The table below lists the density of states near the Fermi level and net spin moment per atom of 8 crystals of space group P-3m1, as calculated with LDA in GPAW. The crystal structures had been relaxed with PBEsol before these calculations. Unlike the other columns, the mean atomic mass is not calculated but taken from the formula.

| crystal | DOS within 0.2 eV of the Fermi level (states/eV per atom) | mean atomic mass (u) | net moment per atom (μB) |
|---|---|---|---|
| LaTiAl2O6 | 0.4 | 34 | 0.10 |
| Ba2TiMoS6 | 0.5 | 61 | 0.00 |
| ZnCu2SnO4 | 0.6 | 47 | 0.00 |
| TiNb2O6 | 0.7 | 37 | 0.20 |
| FePd | 1.1 | 81 | 1.54 |
| CaMn2Sb2 | 1.1 | 79 | 1.10 |
| CaMn2Bi2 | 1.4 | 114 | 1.55 |
| Ni2Pt | 1.7 | 104 | 0.51 |

Ni2Pt shows the highest density of states near the Fermi level in the table (1.7 states/eV per atom), while the lowest belongs to LaTiAl2O6 (0.4 states/eV per atom). On the whole, the crystals with the higher density of states near the Fermi level are also those with the higher mean atomic mass. An exception is TiNb2O6. Its density of states near the Fermi level of 0.7 states/eV per atom exceeds the 0.5 states/eV per atom of Ba2TiMoS6, but its mean atomic mass, 37 u, is lower than that of Ba2TiMoS6, 61 u. For the 3 crystals that contain titanium, the density of states near the Fermi level averages 0.5 states/eV per atom, against 1.2 states/eV per atom for the other crystals.